**Sheets that contain tin compared by band gap, ionisation energy and electron affinity**

The band gap, ionisation energy and electron affinity shown here were calculated for 10 sheets that contain tin with VASP at the HSE06 level. Structure relaxation had been done beforehand with r2SCAN.

| crystal | band gap (eV) | ionisation energy (eV) | electron affinity (eV) |
|---|---|---|---|
| Sc2Sn2S5 | 0.60 | 5.85 | 5.3 |
| Pt2SnTe6 | 0.85 | 5.11 | 4.3 |
| Hf3SnSe2S6 | 0.90 | 6.76 | 5.9 |
| GeSnSe4 | 0.90 | 6.34 | 5.4 |
| HfSn2Se6 | 1.03 | 6.45 | 5.4 |
| ZrTiSn2S8 | 1.04 | 7.10 | 6.1 |
| SnSe2 | 1.51 | 6.58 | 5.1 |
| HfSn3S8 | 1.69 | 7.26 | 5.6 |
| HfPt2SnS8 | 1.95 | 6.93 | 5.0 |
| PtSnSe2S2 | 2.10 | 6.67 | 4.6 |

In general, the band gap increases with the ionisation energy, though not in every case. Compare ZrTiSn2S8 and PtSnSe2S2. With 7.10 eV, the ionisation energy of ZrTiSn2S8 is higher than the 6.67 eV of PtSnSe2S2, yet its band gap, 1.04 eV, is smaller than 2.10 eV. The tendency likewise fails for Hf3SnSe2S6 and SnSe2. With 6.76 eV against 6.58 eV, Hf3SnSe2S6 has the higher ionisation energy, while its band gap (0.90 eV) is smaller than that of SnSe2 (1.51 eV). HfSn3S8 and Pt2SnTe6 mark the two ends of the range in ionisation energy, with 7.26 eV and 5.11 eV.